### Ionisation energy, band gap and electron affinity of films that contain tin

The table below lists the ionisation energy, band gap and electron affinity of 17 films that contain tin, calculated with HSE06 in VASP 6.6.1. Before these calculations, the structures had been relaxed with r2SCAN.

| crystal | crystal structure | film | ionisation energy (eV) | band gap (eV) | electron affinity (eV) |
|---|---|---|---|---|---|
| SnO2(0001) | P3_221 | 8.3 Å | 8.559 | 3.4 | 5.1 |
| SnSiO4(110) | C222_1 | 15.4 Å | 9.551 | 4.4 | 5.1 |
| Sn3N4(0001) | P6_3/m | 6.9 Å | 5.807 | 0.9 | 4.9 |
| ZnSnAs2(110) | I-42d | 8.3 Å | 5.245 | 1.1 | 4.2 |
| ZnSnSb2(110) | I-42d | 4.4 Å | 5.180 | 1.0 | 4.1 |
| GeSnSb2Te5(010) | Cm | 12.4 Å | 4.802 | 0.9 | 3.9 |
| Sn2Te5(010) | C2/m | 8.6 Å | 5.029 | 1.1 | 3.9 |
| SnTe(110) | rock salt | 9.1 Å | 4.744 | 1.0 | 3.8 |
| Sn3TeSe2(100) | Immm | 8.7 Å | 4.696 | 0.9 | 3.7 |
| SrAlSnH(11-20) | P3m1 | 6.7 Å | 4.129 | 0.4 | 3.7 |
| Sn3TeSeS(11-20) | P3m1 | 8.5 Å | 4.809 | 1.3 | 3.5 |
| Si5Sn(010) | Imm2 | 11.9 Å, H-capped | 4.626 | 1.2 | 3.4 |
| Si2Ge3Sn(010) | Imm2 | 18.2 Å, H-capped | 4.448 | 1.1 | 3.4 |
| KSn2AsBr2(11-20) | P-6m2 | 8.3 Å | 4.419 | 1.0 | 3.4 |
| SnPb2Te2Se(100) | Imm2 | 4.4 Å | 4.730 | 1.4 | 3.3 |
| SnPbTeSe(100) | P4/nmm | 4.4 Å | 4.942 | 1.6 | 3.3 |
| ThPdSn(110) | half-Heusler | 14.2 Å | 3.613 | 0.3 | 3.3 |

The electron affinity and the ionisation energy broadly follow each other in this table: where one is larger, the other is mostly higher. Compare SrAlSnH(11-20) and SnPbTeSe(100): SrAlSnH(11-20) has a larger electron affinity, 3.7 eV against 3.3 eV, and still its ionisation energy of 4.129 eV is lower than the 4.942 eV of SnPbTeSe(100).